This table holds the density and elastic constant C13 that I calculated for 10 crystals of space group P4/mmm that contain molybdenum. The calculations were done with EAM in LAMMPS 22 Jul 2025.

\begin{tabular}{lrr}
\hline
crystal & density (g/cm³) & C13 (GPa) \\
\hline
TiMo3 & 8.7 & 151.60 \\
Ta5CoMo4 & 13.7 & 163.42 \\
Co6WMo & 10.7 & 164.87 \\
Ta5Mo3 & 14.5 & 166.25 \\
Ta3Mo & 15.3 & 167.24 \\
TaMo2 & 12.7 & 172.24 \\
FePt2Mo & 15.8 & 182.24 \\
Ta5W4Mo & 17.2 & 184.05 \\
TaW2Mo & 16.4 & 188.33 \\
W3Mo & 16.9 & 192.67 \\
\hline
\end{tabular}

I find the highest elastic constant C13 for W3Mo (192.67 GPa) and the lowest for TiMo3 (151.60 GPa). Sorting by elastic constant C13 shows a tendency: the crystals with a higher elastic constant C13 mostly have a higher density.

TaMo2 and Ta5Mo3 are an exception. TaMo2 has the higher elastic constant C13 (172.24 GPa against 166.25 GPa). Yet its density is lower, at 12.7 g/cm³ against 14.5 g/cm³. Although the elastic constant C13 of Co6WMo (164.87 GPa) is close to that of Ta5Mo3 (166.25 GPa), their densities differ clearly, at 10.7 g/cm³ and 14.5 g/cm³.